Calculated values of ionisation energy, electron affinity and minimum direct gap for 6 films with (11-20) faces are collected in the table. All calculations used r2SCAN+D3(BJ)-ATM and were run in the unnamed code. Geometries come from a separate, earlier relaxation with PBE.

<table>
<tr><th>crystal</th><th>crystal structure</th><th>film</th><th>ionisation energy (eV)</th><th>electron affinity (eV)</th><th>minimum direct gap (eV)</th></tr>
<tr><td>CsKPtBr3Cl3(11-20)</td><td>R3m</td><td>7.5 Å</td><td>6.94</td><td>4.8</td><td>2.170</td></tr>
<tr><td>MgZn3Se2S2(11-20)</td><td>P3m1</td><td>6.0 Å</td><td>6.23</td><td>3.3</td><td>2.902</td></tr>
<tr><td>ZnHg2SeS2(11-20)</td><td>P3m1</td><td>6.2 Å</td><td>5.91</td><td>4.5</td><td>1.427</td></tr>
<tr><td>Al2Ga3AsP4(11-20)</td><td>R3m</td><td>7.9 Å</td><td>5.71</td><td>4.1</td><td>1.876</td></tr>
<tr><td>AlInAs2(11-20)</td><td>R3m</td><td>8.4 Å</td><td>5.44</td><td>3.9</td><td>1.595</td></tr>
<tr><td>AlIn4Sb3N2(11-20)</td><td>R3m</td><td>8.3 Å</td><td>4.65</td><td>4.5</td><td>0.205</td></tr>
</table>

MgZn3Se2S2(11-20) has the largest minimum direct gap in the table, at 2.902 eV, and AlIn4Sb3N2(11-20) the smallest, at 0.205 eV. Crystals with a larger minimum direct gap tend to have a higher ionisation energy as well. MgZn3Se2S2(11-20) is an exception: its minimum direct gap is larger than that of CsKPtBr3Cl3(11-20) (2.902 eV against 2.170 eV), yet its ionisation energy is lower (6.23 eV against 6.94 eV).